The following table collects the calculated formation energy and density of states near the Fermi level of 13 crystals that contain gold. The calculations were carried out in VASP 6.6.1 at the PBEsol level. The column of mean atomic masses does not derive from the calculations. It follows from the composition given by the formula.

```
crystal     structure  formation energy (eV/atom)  mean atomic mass (u)  DOS within 0.2 eV of the Fermi level (states/eV per atom)
Tl2Au          I4/mcm                      -0.018                201.91                                                       0.39
CuAu3          P4/mmm                      -0.037                163.61                                                       0.27
Zn2AuPtGe2        R3m                      -0.235                111.34                                                       0.35
AgAu2Sn          Cmcm                      -0.087                155.13                                                       0.30
PrAl2Au2       P4/nmm                      -0.702                117.76                                                       3.02
YScGaAu         F-43m                      -0.711                100.14                                                       0.78
Au2SnTe3         Imm2                      -0.043                149.24                                                       0.25
CuAgAuSn        F-43m                       0.019                121.77                                                       0.23
In2AuSb2          P-1                      -0.059                134.03                                                       0.39
Au8S            F-43m                       0.328                178.65                                                       0.16
InAuPd6        P4/mmm                      -0.254                118.79                                                       0.93
LiInCuAu        F-43m                      -0.293                 95.57                                                       0.26
ErCoAuB2        I-4m2                      -0.268                 88.96                                                       1.63
```

The formation energy ranges from -0.711 eV/atom for YScGaAu to 0.328 eV/atom for Au8S. Crystals with a higher mean atomic mass tend to have a higher formation energy as well. A counterexample is provided by AgAu2Sn and CuAgAuSn. The mean atomic mass is 155.13 u for AgAu2Sn and 121.77 u for CuAgAuSn, so that of AgAu2Sn is higher. The formation energy is -0.087 eV/atom for AgAu2Sn and 0.019 eV/atom for CuAgAuSn, so that of AgAu2Sn is lower. A further exception is PrAl2Au2, whose mean atomic mass of 117.76 u is higher than the 88.96 u of ErCoAuB2, while its formation energy of -0.702 eV/atom is lower than that of ErCoAuB2 (-0.268 eV/atom). With almost equal mean atomic mass, at 117.76 u for PrAl2Au2 and 118.79 u for InAuPd6, the two crystals differ distinctly in formation energy, at -0.702 eV/atom and -0.254 eV/atom respectively. Calculations of this kind do not establish whether all of these crystals can be made. Some of them exist only on paper.